For 13 point defects in crystals that contain magnesium, the table gives the gap between filled and empty levels and maximum atomic spin moment as we calculate them with HSEsol, using VASP. We relax the crystal structures with PBEsol before these calculations.

<table>
<tr><th>crystal</th><th>crystal structure</th><th>defect</th><th>gap between filled and empty levels (eV)</th><th>max. spin moment of an atom (μB)</th></tr>
<tr><td>Mg3Zn3Se4S2</td><td>P-4m2</td><td>16.7% Fe</td><td>2.2</td><td>3.506</td></tr>
<tr><td>MgTiO3</td><td>R-3</td><td>16.7% N</td><td>2.2</td><td>0.566</td></tr>
<tr><td>Mg4Zn3O7</td><td>R-3m</td><td>11.1% Au</td><td>1.8</td><td>0.495</td></tr>
<tr><td>Mg2GeSnN4</td><td>Pc</td><td>25% Cu</td><td>1.7</td><td>0.662</td></tr>
<tr><td>MgSiO3</td><td>C2/m</td><td>25% Al</td><td>1.7</td><td>0.501</td></tr>
<tr><td>MgTe</td><td>wurtzite</td><td>Sb-doped, cell of 36 atoms</td><td>0.6</td><td>0.289</td></tr>
<tr><td>Lu2MgS4</td><td>spinel</td><td>Au-doped, cell of 28 atoms</td><td>0.0</td><td>0.248</td></tr>
<tr><td>Mg3Zn2O5</td><td>R-3m</td><td>Zn vacancy, cell of 39 atoms</td><td>0.0</td><td>0.340</td></tr>
<tr><td>MgSiN2</td><td>R3m</td><td>12.5% C</td><td>0.0</td><td>0.395</td></tr>
<tr><td>Mg3ZnO4</td><td>R-3m</td><td>N-doped, cell of 32 atoms</td><td>0.0</td><td>0.473</td></tr>
<tr><td>Mg5ZnO6</td><td>Cmmm</td><td>Mg vacancy (site 1 of 3), cell of 23 atoms</td><td>0.0</td><td>0.304</td></tr>
<tr><td>MgTiAlInN4</td><td>P3m1</td><td>N vacancy (next to 1 Al, 1 In and 3 Mg), cell of 31 atoms</td><td>0.0</td><td>0.235</td></tr>
<tr><td>MgCdTe2</td><td>P3m1</td><td>Bi-doped, cell of 36 atoms</td><td>0.0</td><td>0.033</td></tr>
</table>

The gap between filled and empty levels tends to rise with the maximum atomic spin moment: where the maximum atomic spin moment is larger, the gap between filled and empty levels is mostly larger too. The tendency does not hold for N-doped Mg3ZnO4 and Sb-doped MgTe. Although N-doped Mg3ZnO4 has the larger maximum atomic spin moment of the two, 0.473 μB against 0.289 μB, its gap between filled and empty levels of 0.0 eV is smaller than the 0.6 eV of Sb-doped MgTe. Bi-doped MgCdTe2 gives the smallest maximum atomic spin moment we find in this table, 0.033 μB, while Mg3Zn3Se4S2 with 16.7% Fe gives the largest maximum atomic spin moment, 3.506 μB.